The following table holds the Poisson's ratio, volume per atom and elastic constant C33 of 11 crystals that contain carbon. All values come from calculations with SevenNet-l3i5 in SevenNet 0.13.0.

```
crystal           Poisson's ratio  volume per atom (Å³)  C33 (GPa)
Tl2CO (P3m1)               0.3354                18.891       96.4
Si9C (I-4m2)               0.2941                18.275      169.1
Ta2GeC (P3m1)              0.4145                16.694      282.9
ZrNbC (R3m)                0.3441                15.838      218.8
Zr2CO (R-3m)               0.3258                12.903      265.9
Ag2BC2 (I4/mmm)            0.4433                12.756      126.5
Nb5MoC3N3 (P3m1)           0.3291                11.008      403.5
NbSi7C8 (R3m)              0.2782                10.948      408.2
VSiC2 (P6_3mc)             0.3718                10.834      322.9
Nb3VCN3 (P3m1)             0.3093                10.686      770.1
SiC (R3m)                  0.2466                10.497      442.1
```

The elastic constant C33 and the volume per atom tend to run in opposite directions: where the elastic constant C33 is higher, the volume per atom is usually smaller. A comparison of Ta2GeC and Ag2BC2 runs against this tendency. Ta2GeC has the higher elastic constant C33 of the two (282.9 GPa against 126.5 GPa), while its volume per atom (16.694 Å³) is larger than that of Ag2BC2 (12.756 Å³). Among the crystals, Tl2CO reaches the largest volume per atom with 18.891 Å³, while SiC shows the smallest volume per atom with 10.497 Å³.